This table contains calculated surface energy, electron affinity, minimum direct gap and ionisation energy for 11 films with (001) faces that contain oxygen. Method: PBE. Program: VASP.

\begin{tabular}{lrrrrrr}
\hline
crystal & crystal structure & film & surface energy (J/m²) & electron affinity (eV) & minimum direct gap (eV) & ionisation energy (eV) \\
\hline
GeSnO4(001) & P2\_1/c & 5.1 Å & 1.14 & 6.244 & 1.136 & 7.4 \\
Mg2ZnO3(001) & Immm & 13.6 Å & 2.02 & 2.976 & 1.405 & 4.4 \\
ScAl2InO6(001) & P2\_1/c & 10.3 Å & 0.96 & 5.168 & 1.747 & 6.9 \\
GaBiO3(001) & C2/m & 20.7 Å & 0.32 & 3.239 & 1.829 & 5.0 \\
Ba2TiO4(001) & I4/mmm & 6.7 Å & 0.35 & 1.397 & 1.926 & 3.3 \\
ZnO(001) & rock salt & 6.5 Å & 0.60 & 4.525 & 1.967 & 5.2 \\
TiO2(001) & Pnma & 9.0 Å & 0.72 & 4.099 & 2.675 & 6.6 \\
Ga2Ge2O7(001) & C2/c & 13.9 Å & 0.83 & 4.670 & 2.712 & 7.3 \\
SiGeO4(001) & P2/c & 9.3 Å & 1.11 & 4.207 & 3.203 & 7.4 \\
WPbO4(001) & I4\_1/a & 12.2 Å & 0.23 & 4.057 & 3.301 & 7.3 \\
LuNbO4(001) & P2/c & 10.5 Å & 0.85 & 4.022 & 3.301 & 7.3 \\
\hline
\end{tabular}

Where the electron affinity is larger, the ionisation energy is mostly higher as well. An exception is ZnO(001): its electron affinity is larger than that of LuNbO4(001) (4.525 eV against 4.022 eV), but its ionisation energy is lower (5.2 eV against 7.3 eV). The 3 crystals that contain germanium have a mean electron affinity of 5.040 eV, the remaining ones a mean of 3.685 eV. The largest electron affinity in the table belongs to GeSnO4(001) (6.244 eV), the smallest electron affinity to Ba2TiO4(001) (1.397 eV).